# Computed distance to the site's neighbours and density of states near the Fermi level across point defects in crystals that contain arsenic

For 9 point defects in crystals that contain arsenic, distance to the site's neighbours and density of states near the Fermi level were calculated with GPAW at the r2SCAN level, and the results are collected below.

\begin{tabular}{lrrrr}
\hline
crystal & crystal structure & defect & mean distance to neighbours (Å) & DOS within 0.4 eV of the Fermi level (states/eV per atom) \\
\hline
BaRh2As2 & I4/mmm & Cs-doped, cell of 25 atoms & 3.76 & 0.656 \\
In3AsP2 & P-3m1 & 8.33\% Cd & 2.79 & 0.458 \\
SrPd2As2 & I4/mmm & La-doped, cell of 25 atoms & 3.36 & 0.396 \\
TaWAs2 & Pmm2 & 25\% Nb & 2.60 & 0.389 \\
Nb3AsP2 & Imm2 & 25\% Pb & 2.75 & 0.316 \\
AlInAs2 & P-3m1 & 25\% Sn & 3.11 & 0.293 \\
In2BiAs & – & 25\% Se, sheet & 2.85 & 0.195 \\
Al3B5As8 & Cm & 20\% Si & 2.32 & 0.143 \\
CuAsS & Pnma & Ag-doped, cell of 24 atoms & 2.51 & 0.076 \\
\hline
\end{tabular}

In general, the distance to the site's neighbours is larger where the density of states near the Fermi level is higher, with some exceptions. For TaWAs2 with 25% Nb and In2BiAs with 25% Se, things go the other way: TaWAs2 with 25% Nb leads in density of states near the Fermi level with 0.389 states/eV per atom against 0.195 states/eV per atom, but its distance to the site's neighbours is smaller, at 2.60 Å compared with 2.85 Å. In the comparison of In3AsP2 with 8.33% Cd with AlInAs2 with 25% Sn, we found a further exception. Here In3AsP2 with 8.33% Cd has the higher density of states near the Fermi level (0.458 states/eV per atom versus 0.293 states/eV per atom for AlInAs2 with 25% Sn), and still its distance to the site's neighbours is smaller (2.79 Å versus 3.11 Å). With almost equal densities of states near the Fermi level, 0.396 states/eV per atom for La-doped SrPd2As2 and 0.389 states/eV per atom for TaWAs2 with 25% Nb, the two still differ in distance to the site's neighbours: 3.36 Å against 2.60 Å.